## Crystals of space group R-3m that contain oxygen: volume per atom, band gap and density

The table below gives the volume per atom, band gap and density of 12 crystals of space group R-3m that contain oxygen, calculated with r2SCAN+rVV10 in VASP. The mean atomic mass is simply derived from the formula and is not a calculated result.

| crystal | volume per atom (Å³) | band gap (eV) | density (g/cm³) | mean atomic mass (u) |
|---|---|---|---|---|
| SrCa2P2O8 | 11.653 | 6.17 | 3.92 | 27.52 |
| NaScO2 | 11.538 | 4.54 | 3.60 | 24.99 |
| ZrHfO4 | 10.755 | 3.98 | 8.59 | 55.62 |
| Hf2Ti3O10 | 9.748 | 1.86 | 7.50 | 44.04 |
| TaVO4 | 9.750 | 1.30 | 8.40 | 49.31 |
| NaTlO2 | 13.229 | 1.04 | 8.14 | 64.84 |
| Zr2HfNbO8 | 10.668 | 0.00 | 7.55 | 48.49 |
| Li3VNi3O8 | 8.995 | 0.00 | 4.63 | 25.06 |
| TlAuO2 | 14.325 | 0.00 | 12.56 | 108.34 |
| CuO2 | 9.640 | 0.00 | 5.49 | 31.85 |
| NbO2 | 11.503 | 0.00 | 6.01 | 41.63 |
| TiTaO4 | 9.924 | 0.00 | 8.17 | 48.80 |

Crystals with a higher density tend, on the whole, to have a higher mean atomic mass as well. An exception can be seen in TaVO4, whose density (8.40 g/cm³) is higher than that of NaTlO2 (8.14 g/cm³), while its mean atomic mass (49.31 u) is lower than that of NaTlO2 (64.84 u). NaTlO2 is less dense than TaVO4 even though its atoms are heavier. The reason is that they take up more room, with a volume per atom of 13.229 Å³ against 9.750 Å³. The density is highest for TlAuO2 and lowest for NaScO2, at 12.56 g/cm³ and 3.60 g/cm³.